For 8 point defects in crystals that contain boron, tblite 0.8.0 calculations at the GFN1-xTB level give the maximum gap near the Fermi level and outward shift of the neighbours shown below.

| crystal | crystal structure | defect | max. gap near the Fermi level (eV) | mean outward shift of neighbours (Å) |
|---|---|---|---|---|
| AlB5As6 | Pm | B vacancy (site 4 of 5), cell of 23 atoms | 0.251 | −0.14 |
| GaB5As6 | Pmm2 | B-on-As antisite (site 3 of 4), cell of 24 atoms | 0.286 | −0.24 |
| B5SbAs4 | R3m | B vacancy (site 3 of 5), cell of 29 atoms | 0.373 | −0.15 |
| B3AsP2 | I-4m2 | B vacancy (next to 2 As and 2 P), cell of 29 atoms | 1.040 | −0.18 |
| BAs | zinc blende | B-on-As antisite, cell of 54 atoms | 1.190 | −0.24 |
| B2PN | R3m | B-on-P antisite, cell of 28 atoms | 1.298 | −0.18 |
| BP | zinc blende | B-on-P antisite, cell of 54 atoms | 2.002 | −0.21 |
| B3PN2 | Cm | P-on-N antisite (site 4 of 4), cell of 36 atoms | 2.626 | 0.23 |

Of all entries, the P-on-N antisite in B3PN2 has the largest maximum gap near the Fermi level (2.626 eV) and the B vacancy in AlB5As6 the smallest (0.251 eV). Sorting by outward shift of the neighbours leaves the maximum gap near the Fermi level without a clear pattern. The 5 entries that contain arsenic average 0.628 eV in maximum gap near the Fermi level, against 1.975 eV for all other entries.